The table lists the band gap and formation energy of 19 crystals that contain oxygen, calculated with PBE in Quantum ESPRESSO. Calculations with PBE generally underestimate band gaps relative to measurement. These calculations did not establish whether every crystal listed can be synthesised. Some are known only as hypothetical structures.

```
crystal      structure  band gap (eV)  formation energy (eV/atom)
HfZn2SnO6           Cm          1.738                      -2.059
LaScSb2O6          R3m          3.388                      -2.285
ScTaO4            P2_1          3.213                      -3.148
TiO2            rutile          1.854                      -3.028
HfW3O8            Immm          0.000                      -2.177
BaCu3Ru4O12       Im-3          0.000                      -1.016
Hf2Sn3O10         R-3m          1.050                      -2.149
LuInO3            Pnma          2.564                      -2.518
HfWO5           Pmc2_1          2.296                      -2.625
TiMnZnO4          Imma          0.000                      -2.086
NbAlO4            P2_1          2.597                      -2.701
Li4CS6O           P31m          0.000                      -0.447
Na5Pb2O6         P-31m          0.000                      -1.089
Na2AgSbO4        P-6m2          0.000                      -0.980
Co2PdPtO4         C2/m          0.000                      -0.838
Na5In3O4          C2/m          0.000                      -0.863
Ba2SrHf3O9      P4/mmm          3.724                      -3.362
Al4Bi3AsO12        R3m          2.689                      -2.013
BaSrHf2O6       P4/mmm          3.744                      -3.357
```

The formation energy was highest for Li4CS6O (-0.447 eV/atom) and lowest for Ba2SrHf3O9 (-3.362 eV/atom). When the crystals were compared pairwise, the one with the larger band gap usually had the lower formation energy. Compared with TiO2, LaScSb2O6 had a larger band gap (3.388 eV against 1.854 eV) but a higher formation energy (-2.285 eV/atom against -3.028 eV/atom), contrary to the trend. Al4Bi3AsO12 and HfW3O8 were also an exception: Al4Bi3AsO12 had the larger band gap (2.689 eV against 0.000 eV), yet its formation energy was higher than that of HfW3O8 (-2.013 eV/atom against -2.177 eV/atom). Averaged over the 3 crystals that contain sodium, the formation energy was -0.977 eV/atom, whereas the average over the rest was -2.238 eV/atom.